For 12 crystals that contain selenium, we calculate the band gaps with SCAN, running the calculations in GPAW, and collect the results in the table below. The atomic positions and cell shapes are relaxed beforehand with r2SCAN. The mean atomic mass is simple arithmetic on the formula, not an output of the calculations.

```
crystal	band gap (eV)	mean atomic mass (u)
ZnCu2GeSe4 (I-42m)	0.00	73
GaAgTeSe (P4mm)	0.00	96
KSe3Br (R3m)	1.21	71
Rh3Pb2Se2 (R-3m)	0.00	126
SnPbSe2 (P4/mmm)	0.00	121
ZnHg3SeS3 (Pm)	0.18	105
MnBeSe2 (P-4m2)	1.10	55
GaInSe2 (I222)	0.25	86
GeSnSe2 (Cmc2_1)	0.45	87
Mg4TeSe3 (Pm-3m)	1.83	58
HfTiSe4 (Imma)	0.00	90
Zn2BeTeSe2 (P3m1)	1.78	71
```

The 3 crystals that contain tellurium have a mean band gap of 1.20 eV, while the others average 0.35 eV. The table shows an opposing tendency: a larger band gap usually goes with a lower mean atomic mass. Compare ZnHg3SeS3 with ZnCu2GeSe4. The band gap is larger for ZnHg3SeS3, 0.18 eV against 0.00 eV, and still the mean atomic mass of ZnHg3SeS3 is higher: 105 u against 73 u.